## Outward shift of the neighbours, maximum shift of a host atom and gap between filled and empty levels across point defects in crystals that contain silicon

The table covers 13 point defects in crystals that contain silicon. Each row gives the outward shift of the neighbours, maximum shift of a host atom and gap between filled and empty levels as calculated with LDA in CP2K.

| crystal | crystal structure | defect | mean outward shift of neighbours (Å) | max. shift of a host atom (Å) | gap between filled and empty levels (eV) |
|---|---|---|---|---|---|
| SiGe3 | P6_3mc | Ge vacancy (next to 1 Ge and 3 Si), cell of 31 atoms | -0.60 | 2.3 | 0.00 |
| Mg4SiGe | P4/mmm | Ge-on-Si antisite, cell of 24 atoms | 0.00 | 0.0 | 0.27 |
| Si14GeSn | Cm | Si vacancy (site 10 of 10), cell of 31 atoms | -0.33 | 1.0 | 0.00 |
| Si3Sn | P-4m2 | Si vacancy (next to 2 Si and 2 Sn), cell of 31 atoms | -0.46 | 1.9 | 0.04 |
| Si6Ge5Sn | Cm | Si vacancy (site 4 of 6), cell of 23 atoms | -0.57 | 2.1 | 0.00 |
| SnSiO4 | I4_1/amd | Si-on-Sn antisite, cell of 36 atoms | -0.03 | 0.3 | 1.99 |
| Si11Ge3 | R3m | Si vacancy (site 5 of 11), cell of 41 atoms | -0.54 | 2.0 | 0.00 |
| SiGe2SnO8 | P2 | O vacancy (site 3 of 4), cell of 23 atoms | -0.10 | 0.5 | 2.07 |
| Si2Ge | C2/m | Ge-on-Si antisite (next to 2 Ge and 2 Si), −3% biaxial strain in the (001) plane, cell of 36 atoms | 0.03 | 0.0 | 0.26 |
| Si4Ge3Sn | Pmm2 | Si vacancy (site 1 of 4), cell of 31 atoms | -0.22 | 0.3 | 0.00 |
| SiSnS4 | P-4m2 | Si-on-S antisite (next to 2 Si), cell of 24 atoms | -0.03 | 0.1 | 0.15 |
| ZrSi2Ge2SnN8 | Pm | Si-on-Ge antisite (site 2 of 2), cell of 28 atoms | -0.07 | 0.1 | 2.27 |
| SiGe7 | P3m1 | Ge vacancy (site 2 of 7), cell of 31 atoms | -0.28 | 0.4 | 0.00 |

There is a tendency for the gap between filled and empty levels to be larger where the outward shift of the neighbours is larger. An exception to this is the Ge-on-Si antisite in Si2Ge compared with the Si-on-Ge antisite in ZrSi2Ge2SnN8. Its outward shift of the neighbours is larger (0.03 Å against -0.07 Å), and still its gap between filled and empty levels (0.26 eV) is smaller than that of the Si-on-Ge antisite in ZrSi2Ge2SnN8 (2.27 eV). The trend also fails for the Si vacancy in Si4Ge3Sn and the Si vacancy in Si3Sn. For the Si vacancy in Si4Ge3Sn the outward shift of the neighbours is -0.22 Å, against -0.46 Å for the Si vacancy in Si3Sn, so its outward shift of the neighbours is larger. Its gap between filled and empty levels, however, is smaller: 0.00 eV compared with 0.04 eV.